Table of density and maximum zone-centre phonon frequency without LO shift for crystals with the half-Heusler structure that contain tin

The table lists density and maximum zone-centre phonon frequency without LO shift for 10 crystals with the half-Heusler structure that contain tin. All values were calculated with LDA in GPAW.

| crystal | density (g/cm³) | max. phonon at Γ, no LO shift (cm⁻¹) |
|---|---|---|
| HfPtSn | 13.4 | 176.2 |
| LuAuSn | 11.9 | 148.4 |
| HfPdSn | 11.1 | 198.2 |
| HfNiSn | 11.1 | 236.8 |
| LuHgSn | 10.9 | 128.0 |
| LuZnSn | 9.4 | 186.6 |
| MgAgSn | 6.5 | 204.2 |
| MgCuSn | 6.1 | 237.9 |
| MgZnSn | 5.6 | 205.4 |
| LiAlSn | 4.0 | 287.4 |

The density is highest for HfPtSn (13.4 g/cm³) and lowest for LiAlSn (4.0 g/cm³). Crystals with a higher maximum zone-centre phonon frequency without LO shift mostly have a lower density.

Compare HfNiSn with LuZnSn. The maximum zone-centre phonon frequency without LO shift is 236.8 cm⁻¹ for HfNiSn and 186.6 cm⁻¹ for LuZnSn, so it is higher for HfNiSn. The density is 11.1 g/cm³ for HfNiSn and 9.4 g/cm³ for LuZnSn, which is higher for HfNiSn. Compare HfNiSn with MgCuSn. Their maximum zone-centre phonon frequency without LO shift values, 236.8 cm⁻¹ and 237.9 cm⁻¹, are nearly the same. Their density values, 11.1 g/cm³ and 6.1 g/cm³, are clearly different.